Calculated lattice parameter c, density, volume per atom and formation energy of crystals of space group C2/c that contain selenium

For this exercise we took 6 crystals of space group C2/c that contain selenium and calculated their lattice parameter c, density, volume per atom and formation energy with MACE-MPA-0, using MACE. The results are in the table.

```json
[
  {"crystal": "Pb3Te2Se", "c (Å)": 7.912, "density (g/cm³)": 7.85, "volume per atom (Å³)": 33.7, "formation energy (eV/atom)": -0.4687},
  {"crystal": "Pb3TeSe2", "c (Å)": 7.774, "density (g/cm³)": 7.84, "volume per atom (Å³)": 32.0, "formation energy (eV/atom)": -0.5149},
  {"crystal": "ZnH2SeO5", "c (Å)": 7.772, "density (g/cm³)": 3.65, "volume per atom (Å³)": 11.4, "formation energy (eV/atom)": -1.1445},
  {"crystal": "MgH2SeO5", "c (Å)": 7.751, "density (g/cm³)": 3.03, "volume per atom (Å³)": 11.3, "formation energy (eV/atom)": -1.4937},
  {"crystal": "NaMgAlSe3", "c (Å)": 7.268, "density (g/cm³)": 3.39, "volume per atom (Å³)": 25.4, "formation energy (eV/atom)": -0.9043},
  {"crystal": "LaNbSe4", "c (Å)": 6.482, "density (g/cm³)": 5.57, "volume per atom (Å³)": 27.2, "formation energy (eV/atom)": -1.1478}
]
```

The lattice parameter c and the formation energy tended to move together. Crystals whose lattice parameter c was larger mostly had a formation energy that was higher. Not all crystals followed this. Compared with NaMgAlSe3, ZnH2SeO5 had a larger lattice parameter c, 7.772 Å against 7.268 Å, and still a lower formation energy, −1.1445 eV/atom against −0.9043 eV/atom. Pb3TeSe2 and ZnH2SeO5 had nearly the same lattice parameter c (7.774 Å and 7.772 Å), but their formation energy differed clearly: −0.5149 eV/atom against −1.1445 eV/atom. Of all the crystals, Pb3Te2Se had the largest lattice parameter c (7.912 Å), while LaNbSe4 had the smallest (6.482 Å).